## Results for crystals of four elements: density and volume per atom

This table holds calculated density and volume per atom for 10 crystals of four elements. The method was SevenNet-l3i5+D3(BJ), run in SevenNet 0.13.0. The column of mean atomic mass is not output of the calculations. It is taken from the formula.

\begin{tabular}{lrrr}
\hline
crystal & density (g/cm³) & volume per atom (Å³) & mean atomic mass (u) \\
\hline
LuNbSi2O8 (I-4m2) & 5.719 & 10.9 & 37.7 \\
AlGa4InN6 (Cm) & 5.856 & 11.9 & 42.1 \\
InGaZnO4 (R3m) & 6.235 & 11.9 & 44.8 \\
YSc2TiO6 (R32) & 4.419 & 12.1 & 32.3 \\
GaInCu2O4 (P-6m2) & 6.257 & 12.5 & 47.0 \\
AlGa2As3N6 (Cm) & 4.948 & 13.3 & 39.6 \\
LaHfNO2 (I2\_12\_12\_1) & 8.742 & 13.8 & 72.7 \\
AlGa2InS6 (R3) & 4.157 & 18.9 & 47.4 \\
Cs2ZnCdO3 (Pc) & 6.085 & 19.2 & 70.2 \\
BaPbSO (R3m) & 6.662 & 24.5 & 98.1 \\
\hline
\end{tabular}

The density is highest for LaHfNO2 and lowest for AlGa2InS6. The values are 8.742 g/cm³ and 4.157 g/cm³. The mean atomic mass tends to follow the density. It is mostly higher where the density is higher.

Check LuNbSi2O8 and AlGa2InS6 for yourself. LuNbSi2O8 has the higher density (5.719 g/cm³, against 4.157 g/cm³ for AlGa2InS6), yet its mean atomic mass (37.7 u) is lower than that of AlGa2InS6 (47.4 u). The heavier atoms belong to AlGa2InS6. So does the lower density. More room per atom explains this: 18.9 Å³ for AlGa2InS6, 10.9 Å³ for LuNbSi2O8. Density equals mean atomic mass over volume per atom. Split the table in two. The 3 crystals that contain aluminium average 4.987 g/cm³ in density. The others average 6.303 g/cm³.